Substitution energy and change in volume per atom for point defects in crystals that contain molybdenum

Calculations with PBE in the unnamed plane-wave code supplied the substitution energy and change in volume per atom shown here for 10 point defects in crystals that contain molybdenum.

```
crystal	crystal structure	defect	substitution energy (eV)	change in volume (%)
TaMoC2	P-6m2	O-doped, cell of 48 atoms	-3.47	-0.114
Ga2MoO6	P4_2/mnm	Si-doped, cell of 36 atoms	-2.31	-2.037
TaWMoN3	R3	Nb-doped, +0.75% biaxial strain in the (0001) plane, cell of 24 atoms	-2.21	0.117
NbMoN2	Pmm2	Hf-doped, cell of 32 atoms	-1.02	0.539
LaMo6S8	R-3	Cl-doped, cell of 30 atoms	0.29	1.185
W2MoN3	R32	P-doped, cell of 24 atoms	0.72	4.025
TiAl10Mo	R-3	Sn-doped, cell of 48 atoms	0.74	1.157
TiMoSi	Ima2	Ge-doped, cell of 24 atoms	0.75	0.697
NbAl10Mo	R-3	Sn-doped, cell of 48 atoms	1.01	1.083
TaWMoP3	P3m1	C-doped, cell of 24 atoms	1.73	-2.178
```

Comparing substitution energy with change in volume per atom across the entries reveals no clear pattern.